Computed surface energy and work function for films that contain germanium

The table lists the surface energy and work function of 11 films that contain germanium, all calculated with PBE in the unnamed code.

```json
[
  {"crystal": "Na2Au2GePb(010)", "crystal structure": "Cm", "film": "9.3 Å", "surface energy (J/m²)": 0.48, "work function (eV)": 3.7},
  {"crystal": "HfTiSi2Ge2(110)", "crystal structure": "F222", "film": "10.9 Å", "surface energy (J/m²)": 1.84, "work function (eV)": 4.0},
  {"crystal": "YNi2Ge2(100)", "crystal structure": "I4/mmm", "film": "8.1 Å", "surface energy (J/m²)": 1.45, "work function (eV)": 4.2},
  {"crystal": "Ti2SiGe(110)", "crystal structure": "P2/m", "film": "6.8 Å", "surface energy (J/m²)": 1.24, "work function (eV)": 4.3},
  {"crystal": "Ru2SiGe(100)", "crystal structure": "P2_1", "film": "14.4 Å", "surface energy (J/m²)": 1.76, "work function (eV)": 4.6},
  {"crystal": "Fe3Ge(111)", "crystal structure": "Cu3Au type", "film": "10.5 Å", "surface energy (J/m²)": 1.51, "work function (eV)": 4.6},
  {"crystal": "Pt2SiGe(010)", "crystal structure": "Pmc2_1", "film": "18.3 Å", "surface energy (J/m²)": 1.58, "work function (eV)": 4.6},
  {"crystal": "CoNiGe2(010)", "crystal structure": "Pmn2_1", "film": "10.7 Å", "surface energy (J/m²)": 2.08, "work function (eV)": 4.6},
  {"crystal": "NiPtSiGe(010)", "crystal structure": "Pmc2_1", "film": "11.9 Å", "surface energy (J/m²)": 1.71, "work function (eV)": 4.7},
  {"crystal": "Si2GeC(11-20)", "crystal structure": "R3m", "film": "5.2 Å", "surface energy (J/m²)": 0.64, "work function (eV)": 4.8},
  {"crystal": "Cu2GeSe3(100)", "crystal structure": "Imm2", "film": "8.1 Å", "surface energy (J/m²)": 0.26, "work function (eV)": 5.0}
]
```

Cu2GeSe3(100) has the lowest surface energy of the set and CoNiGe2(010) the highest, with 0.26 J/m² and 2.08 J/m². Across the table, the surface energy and the work function appear unrelated. Of the crystals in the table, 3 contain nickel. Their mean surface energy is 1.75 J/m², against 1.16 J/m² for the remainder.